Calculations with r2SCAN+rVV10 in VASP 6.6.1 were made for 6 crystals of space group Cmce, and the density, lattice parameter a and minimum direct gap obtained from them are listed below.

\begin{tabular}{lrrr}
\hline
crystal & density (g/cm³) & a (Å) & minimum direct gap (eV) \\
\hline
CO2 & 1.862 & 5.231 & 7.8 \\
Se2C & 3.319 & 6.578 & 2.3 \\
Br & 4.349 & 6.757 & 1.6 \\
Te2C & 4.396 & 6.982 & 0.9 \\
PbBr2 & 5.637 & 4.458 & 2.9 \\
SnO & 6.414 & 4.499 & 2.0 \\
\hline
\end{tabular}

The minimum direct gap ranged from 0.9 eV for Te2C to 7.8 eV for CO2. As a tendency, the minimum direct gap decreased across the table as the lattice parameter a increased. One exception was CO2: its lattice parameter a was larger than that of PbBr2 (5.231 Å against 4.458 Å), yet its minimum direct gap, 7.8 eV, was larger than the 2.9 eV of PbBr2.